The data cover 11 crystals of space group P3m1 that contain phosphorus. Their minimum direct gap, lattice parameter a and density were computed in VASP 6.6.1 at the LAK level. The mean atomic mass is not a result of the calculations. It follows from the formula.

| crystal | minimum direct gap (eV) | a (Å) | density (g/cm³) | mean atomic mass (u) |
|---|---|---|---|---|
| InBSbP | 0.80 | 3.96 | 5.065 | 70 |
| CaMg2BiP | 1.13 | 4.50 | 4.188 | 66 |
| AlIn2AsP2 | 1.34 | 4.16 | 4.251 | 66 |
| GaInP2 | 1.28 | 4.06 | 4.294 | 62 |
| GaBSbP | 1.34 | 3.81 | 4.833 | 58 |
| AlGaIn2P4 | 1.46 | 4.05 | 3.933 | 56 |
| AlGa5P6 | 2.46 | 3.90 | 3.708 | 47 |
| Al2InP3 | 2.76 | 4.00 | 3.200 | 44 |
| Al2GaP3 | 2.92 | 3.89 | 2.874 | 36 |
| GaBPN | 1.03 | 3.22 | 4.303 | 31 |
| AlBPN | 2.02 | 3.17 | 2.965 | 21 |

The lattice parameter a mostly rises with the mean atomic mass. Crystals with a higher mean atomic mass usually show a larger lattice parameter a. Against the trend, the lattice parameter a of InBSbP is smaller than that of GaInP2, at 3.96 Å against 4.06 Å. This holds although the mean atomic mass of InBSbP is higher, at 70 u against 62 u. Likewise, GaBSbP runs against the tendency when compared with Al2InP3. Its mean atomic mass of 58 u is higher than the 44 u of Al2InP3. Its lattice parameter a of 3.81 Å is smaller than the 4.00 Å of Al2InP3. Among these crystals, the lattice parameter a is largest for CaMg2BiP (4.50 Å). It is smallest for AlBPN (3.17 Å). The mean lattice parameter a is 3.54 Å for the 4 crystals that contain boron. It is 4.08 Å for the remaining crystals.